**Basal-plane phonon-limited resistivity at 300 K, volume per atom and c-axis Drude plasma energy of crystals that contain calcium**

For 11 crystals that contain calcium, the basal-plane phonon-limited resistivity at 300 K, volume per atom and c-axis Drude plasma energy were calculated with PBEsol using the unnamed plane-wave code, and the results are collected in the table below. Of the quantities tabulated, only the mean atomic mass is obtained from the formula rather than calculated.

| crystal | structure | basal-plane phonon-limited resistivity at 300 K (μΩ cm) | mean atomic mass (u) | volume per atom (Å³) | c-axis Drude plasma energy (eV) |
|---|---|---|---|---|---|
| CaSi2Ge2 | P-3m1 | 16 | 48 | 20.7 | 3.4 |
| CaSi2 | CdI2 type | 18 | 32 | 20.9 | 2.7 |
| CaAl2Si2 | P-3m1 | 32 | 30 | 20.6 | 1.9 |
| CaAg2Ge2 | I4/mmm | 14 | 80 | 19.8 | 6.4 |
| CaNi2P2 | I4/mmm | 17 | 44 | 13.8 | 5.4 |
| CaCu2Ge2 | I4/mmm | 12 | 62 | 16.9 | 7.1 |
| CaRh2P2 | I4/mmm | 85 | 62 | 15.3 | 3.9 |
| CaPd2P2 | I4/mmm | 27 | 63 | 16.3 | 6.1 |
| CaGe2 | R-3m | 55 | 62 | 23.4 | 2.7 |
| CaPd2Si2 | I4/mmm | 21 | 62 | 17.1 | 5.4 |
| CaCuO2 | P4/mmm | 4 | 34 | 11.5 | 0.6 |

- On balance, a higher mean atomic mass goes with a higher c-axis Drude plasma energy in this set.
- One departure from the trend involves CaGe2 and CaNi2P2. The mean atomic mass is 62 u for CaGe2 and 44 u for CaNi2P2, whereas the c-axis Drude plasma energy is 2.7 eV and 5.4 eV respectively, so the c-axis Drude plasma energy of CaGe2 is lower despite its higher mean atomic mass.
- In the same way, although the mean atomic mass of CaPd2P2 (63 u) is higher than that of CaCu2Ge2 (62 u), the c-axis Drude plasma energy of CaPd2P2 (6.1 eV) is lower than that of CaCu2Ge2 (7.1 eV).
- Of the crystals listed, CaCu2Ge2 has the highest c-axis Drude plasma energy, at 7.1 eV, and CaCuO2 the lowest c-axis Drude plasma energy, at 0.6 eV.
- CaPd2P2 and CaGe2 are practically level in mean atomic mass, with 63 u and 62 u, yet their c-axis Drude plasma energy differs clearly, being 6.1 eV for the former and 2.7 eV for the latter.